## The density of states near the Fermi level, mean nearest-neighbour distance and Poisson's ratio of crystals that contain silver

Each row of the table is one of 8 crystals that contain silver. The columns give the density of states near the Fermi level, mean nearest-neighbour distance and Poisson's ratio from PW91 calculations. SIESTA 5.4.2 was used for all of them.

| crystal | structure | DOS within 0.2 eV of the Fermi level (states/eV per atom) | mean nearest-neighbour distance (Å) | Poisson's ratio |
|---|---|---|---|---|
| Al2CuAg | Imm2 | 0.25 | 2.6669 | 0.34 |
| LiAg | CsCl type | 0.29 | 2.7315 | 0.34 |
| ZnAg | CsCl type | 0.25 | 2.7397 | 0.41 |
| AgPt3 | Cu3Au type | 0.96 | 2.8306 | 0.37 |
| MgAg | CsCl type | 0.29 | 2.8786 | 0.30 |
| CuAg5Sn2 | Pmm2 | 0.29 | 2.9221 | 0.37 |
| LiLaAg2 | P4/mmm | 0.67 | 3.1113 | 0.33 |
| LaAg | CsCl type | 1.09 | 3.2854 | 0.41 |

There is no clear tendency linking the density of states near the Fermi level to the Poisson's ratio here.